### Computed shear modulus, Debye temperature and mean nearest-neighbour distance in crystals that contain magnesium

The shear modulus, Debye temperature and mean nearest-neighbour distance shown below were computed for 12 crystals that contain magnesium using AM05 in SIESTA.

| crystal | structure | shear modulus (GPa) | elastic Debye temperature (K) | mean nearest-neighbour distance (Å) |
|---|---|---|---|---|
| MgSn2Bi2 | R-3m | 19 | 168.3 | 3.07 |
| MgCd2Se3 | P6_3mc | 15 | 195.8 | 2.63 |
| Mg2Pb | antifluorite | 24 | 237.8 | 2.98 |
| NaMgSb | P4/nmm | 16 | 238.0 | 3.01 |
| RbMg4As2P | P4/mmm | 15 | 253.9 | 2.79 |
| MgSn2As2 | R-3m | 30 | 262.9 | 2.79 |
| MgAg | CsCl type | 35 | 304.9 | 2.85 |
| Mg2Sn | antifluorite | 30 | 320.7 | 2.93 |
| Mg2ZnCdO4 | Pm | 35 | 389.8 | 2.01 |
| MgZnIn4O8 | F-43m | 57 | 430.3 | 2.09 |
| Mg2Si | antifluorite | 46 | 571.7 | 2.75 |
| Mg2TiSiO6 | Cm | 61 | 639.2 | 1.78 |

The mean nearest-neighbour distance ranges from 1.78 Å for Mg2TiSiO6 to 3.07 Å for MgSn2Bi2. Crystals with a higher Debye temperature tend to have a smaller mean nearest-neighbour distance. An example of an exception is provided by Mg2Sn and MgCd2Se3. The Debye temperature is higher for Mg2Sn (320.7 K) than for MgCd2Se3 (195.8 K), but the mean nearest-neighbour distance is larger for Mg2Sn, at 2.93 Å against 2.63 Å.